The table below lists minimum direct gap and formation energy for 10 crystals of three elements. All values were calculated with PBE+rVV10L in VASP.

| crystal | structure | minimum direct gap (eV) | formation energy (eV/atom) |
|---|---|---|---|
| Si3Ge4Sn | P-43m | 0.16 | 0.0694 |
| Ga3InTe4 | P3m1 | 0.27 | -0.2982 |
| W2TeSe3 | P3m1 | 1.13 | -0.4009 |
| Ge2N2O | Cmc2_1 | 2.80 | -0.5955 |
| HfSi5N8 | I-4 | 3.36 | -1.0641 |
| GeSn3O8 | C2/m | 0.68 | -1.7142 |
| LiNbO3 | R-3c | 2.38 | -2.5141 |
| HfSnO4 | P-4m2 | 1.91 | -2.6233 |
| HfPbO3 | P4mm | 2.60 | -2.6452 |
| TiSiO4 | F-43m | 4.24 | -2.9163 |

The formation energy ranges from -2.9163 eV/atom for TiSiO4 to 0.0694 eV/atom for Si3Ge4Sn. Sorting by formation energy roughly reverses the order by minimum direct gap. A higher formation energy mostly means a smaller minimum direct gap. Ge2N2O and HfSnO4 do not fit. With -0.5955 eV/atom against -2.6233 eV/atom, Ge2N2O has the higher formation energy. Its minimum direct gap, 2.80 eV, is nonetheless larger than that of HfSnO4, 1.91 eV.